Maximum atomic spin moment and defect formation energy of point defects in crystals that contain gallium

For 13 point defects in crystals that contain gallium we calculated the maximum atomic spin moment and defect formation energy with PBE, using VASP 6.6.1. The results are collected in the table below.

| crystal | crystal structure | defect | max. spin moment of an atom (μB) | defect formation energy (eV) |
|---|---|---|---|---|
| Al3GaO6 | R3 | Al vacancy (site 2 of 3), cell of 39 atoms | 0.352 | 11.586 |
| GaN | wurtzite | Ga interstitial, cell of 37 atoms | 0.154 | 9.161 |
| AlGaIn2N4 | Pm | Al vacancy, cell of 31 atoms | 0.449 | 8.818 |
| AlGa5N6 | P31m | Al interstitial, cell of 37 atoms | 0.184 | 6.758 |
| Al3Ga2InN6 | P3m1 | Al interstitial, cell of 49 atoms | 0.101 | 5.473 |
| Al2Ga3In3N8 | Cm | In vacancy (site 3 of 3), cell of 31 atoms | 0.491 | 5.294 |
| Ga2SeS | – | Ga-on-Se antisite, sheet, cell of 36 atoms | 0.162 | 3.130 |
| Li2AlGaTe4 | I-4 | Al vacancy, cell of 31 atoms | 0.227 | 3.103 |
| Al2GaBAs4 | Pm | As vacancy (site 4 of 4), cell of 31 atoms | 0.123 | 3.013 |
| Ga5In2As7 | Cm | As-on-Ga antisite (site 3 of 5), cell of 28 atoms | 0.009 | 1.718 |
| GaBAs2 | R3m | Ga-on-As antisite (next to 1 B), cell of 28 atoms | 0.011 | 1.416 |
| Ga2NiS4 | – | S vacancy (4-fold site), sheet, cell of 27 atoms | 1.109 | 1.390 |
| MnGaCo2 | Heusler | Mn-on-Ga antisite, cell of 32 atoms | 2.905 | 0.847 |

At 2.905 μB, the maximum atomic spin moment of the Mn-on-Ga antisite in MnGaCo2 is the largest in the set. The smallest value, 0.009 μB, belongs to the As-on-Ga antisite in Ga5In2As7. The maximum atomic spin moment gives no useful indication of the defect formation energy for the crystals listed here.